# Computed formation energy, density and mean nearest-neighbour distance for crystals that contain cobalt

In VASP 6.6.1, with PBEsol, the formation energy, density and mean nearest-neighbour distance were calculated for 7 crystals that contain cobalt, and the table reports the results. Unlike the other columns, the mean atomic mass comes from the formula rather than from the calculations.

```
crystal     structure  formation energy (eV/atom)  density (g/cm³)  mean atomic mass (u)  mean nearest-neighbour distance (Å)
Co2Si3Ge        Pn-3m                     -0.4600             5.87                    46                                2.328
Co2Ru3Si10     I4/mmm                     -0.4248             5.62                    47                                2.357
Fe2CoNi2         P4/n                      0.0452             8.84                    58                                2.393
Co2IrSi3       P4/mmm                     -0.4818             9.65                    66                                2.413
AlFe3Co2       P4/mmm                     -0.1050             7.74                    52                                2.426
NbCo10Mo          R-3                      0.0172             9.69                    65                                2.441
Al2CoIr          Pmma                     -0.5897             9.91                    76                                2.497
```

Taken over the whole table, a higher density is mostly found together with a larger mean nearest-neighbour distance. An exception is Co2Ru3Si10 against Co2Si3Ge: Co2Ru3Si10 has the larger mean nearest-neighbour distance of the two (2.357 Å against 2.328 Å), yet its density of 5.62 g/cm³ is lower than that of Co2Si3Ge (5.87 g/cm³). The mean nearest-neighbour distance ranges from 2.328 Å for Co2Si3Ge to 2.497 Å for Al2CoIr.